# Values of density and volume per atom for crystals that contain tellurium

The following 15 crystals that contain tellurium are shown with density and volume per atom. The calculations used PBE and were run in the unnamed plane-wave code. The mean atomic mass is fixed by the formula. It is not an output of the calculations.

```
crystal	density (g/cm³)	mean atomic mass (u)	volume per atom (Å³)
HfTeO4 (P6/mmm)	6.1	62	16.8
PTe2 (P6/mmm)	6.3	95	24.9
AsTe2 (P6/mmm)	7.0	110	26.1
TiTe (P6/mmm)	5.2	88	27.9
BeTe (P4/nmm)	4.0	68	28.4
In3SbTe2 (Immm)	6.6	120	30.2
MgTe5 (F-43m)	6.0	110	30.4
Sn3Te (Im-3m)	6.6	121	30.6
Pb4TeSe3 (P4/mmm)	7.8	149	31.6
Pb4Te3Se (P4/mmm)	7.8	161	34.2
BiTe (NiAs type)	7.9	168	35.4
Bi2Te (I4_1/amd)	8.4	182	36.1
Na2Sr2Te3 (P6/mmm)	3.7	86	39.0
PbTe (wurtzite)	6.3	167	43.8
YHgTe2 (P6/mmm)	4.7	136	48.5
```

The density is highest for Bi2Te (8.4 g/cm³) and lowest for Na2Sr2Te3 (3.7 g/cm³). Crystals with a higher mean atomic mass mostly have a higher density too.

Compare YHgTe2 and PTe2. The mean atomic mass is higher for YHgTe2 (136 u) than for PTe2 (95 u). The density is lower for YHgTe2 (4.7 g/cm³) than for PTe2 (6.3 g/cm³). YHgTe2 is less dense than PTe2, although its atoms are heavier. The reason is the room they take. The volume per atom is 48.5 Å³ for YHgTe2, against 24.9 Å³ for PTe2. Density is mean atomic mass over volume per atom. The table can be split by whether the crystals contain lead. The 3 that do have a mean density of 7.3 g/cm³. The others have a mean of 6.0 g/cm³.